### Computed minimum direct gap and ionisation energy across films with (100) faces

Each of the 7 films with (100) faces in the table was calculated with HSE06 in the unnamed plane-wave code, and the columns give the resulting minimum direct gap and ionisation energy. These calculations start from structures relaxed with another method, PBEsol.

\begin{tabular}{lrrrr}
\hline
crystal & crystal structure & film & minimum direct gap (eV) & ionisation energy (eV) \\
\hline
AlIn2Sb2As(100) & Imm2 & 6.6 Å & 1.115 & 5.062 \\
In2CuAgS4(100) & I-4 & 14.0 Å & 1.863 & 5.672 \\
Sr2ZnAsP(100) & Cmc2\_1 & 6.3 Å & 0.760 & 3.829 \\
Li2ScInO4(100) & I-4m2 & 6.4 Å & 4.429 & 6.045 \\
SiO2(100) & P4\_12\_12 & 10.1 Å & 3.955 & 8.159 \\
La5As4P(100) & Immm & 4.3 Å & 1.464 & 3.698 \\
PbClF(100) & P4/nmm & 8.1 Å & 4.955 & 7.422 \\
\hline
\end{tabular}

The largest minimum direct gap in the table belongs to PbClF(100) (4.955 eV), the smallest to Sr2ZnAsP(100) (0.760 eV). As a tendency, the minimum direct gap grows with the ionisation energy across these crystals.

Compare AlIn2Sb2As(100) and La5As4P(100): the ionisation energy is 5.062 eV for AlIn2Sb2As(100) and 3.698 eV for La5As4P(100), yet the minimum direct gap of AlIn2Sb2As(100), 1.115 eV, is smaller than that of La5As4P(100), 1.464 eV. For the 3 crystals that contain arsenic, the mean minimum direct gap comes to 1.113 eV. The remaining crystals average 3.800 eV.